Below are the maximum shift of a host atom and defect formation energy of 20 point defects in crystals that contain platinum. All values come from PBE calculations run in VASP.

```
crystal     crystal structure                                                       defect  max. shift of a host atom (Å)  defect formation energy (eV)
HfPtSi                   Pnma                          Si-on-Hf antisite, cell of 24 atoms                           0.20                           4.0
Zr3PtS8                  R-3m                          Pt-on-Zr antisite, cell of 24 atoms                           0.18                           3.9
PtSb                NiAs type                            Sb interstitial, cell of 33 atoms                           2.19                           3.5
CaPt3O4                 Pm-3n                                  O vacancy, cell of 31 atoms                           0.26                           2.6
PtOsO4                   Cmmm                             O interstitial, cell of 25 atoms                           0.59                           2.6
CuPt7                   Fm-3m                             N interstitial, cell of 33 atoms                           0.24                           2.5
NiPtSi           half-Heusler                          Ni-on-Si antisite, cell of 24 atoms                           0.04                           2.3
PtIrSi2                P2_1/m                                 Ir vacancy, cell of 31 atoms                           0.17                           2.3
NaLiPt4                 F-43m                                 Na vacancy, cell of 23 atoms                           0.41                           2.3
Na2PtC2                 P-3m1                                 Na vacancy, cell of 29 atoms                           0.29                           2.0
Fe6NiPt                P4/mmm                  Fe vacancy (next to 8 Fe), cell of 31 atoms                           0.09                           1.6
InPt5As                P4/mmm                          In-on-As antisite, cell of 28 atoms                           0.10                           0.8
PdPt3Si4                   Pm                   Si vacancy (site 2 of 4), cell of 31 atoms                           0.11                           0.5
Li2Mg4NiPt               R-3m                                 Li vacancy, cell of 31 atoms                           0.14                           0.5
Al3CuPt                  P3m1  Cu-on-Al antisite (next to 3 Cu and 3 Pt), cell of 30 atoms                           0.08                           0.5
PdPtSi2                Pmn2_1                          Pd-on-Pt antisite, cell of 32 atoms                           0.05                           0.3
Pt3Te5Se                   R3            Se-on-Te antisite (site 1 of 3), cell of 36 atoms                           0.04                           0.1
PdPt2               CdI2 type                          Pd-on-Pt antisite, cell of 27 atoms                           0.01                          −0.1
Ni2Pt               CdI2 type                          Pt-on-Ni antisite, cell of 27 atoms                           0.09                          −0.2
CdPt2Sn                 P-6m2                          Sn-on-Cd antisite, cell of 32 atoms                           0.07                          −0.9
```

On the whole, the defect formation energy goes up with the maximum shift of a host atom: where the maximum shift of a host atom is larger, the defect formation energy is mostly higher too. For the Si vacancy in PdPt3Si4 against the Ni-on-Si antisite in NiPtSi it works the other way: the larger maximum shift of a host atom belongs to the Si vacancy in PdPt3Si4 (0.11 Å against 0.04 Å), but the defect formation energy of the Si vacancy in PdPt3Si4 is lower (0.5 eV against 2.3 eV).

The energies below are for neutral defects, with the pure elements as the reference for atoms added or removed.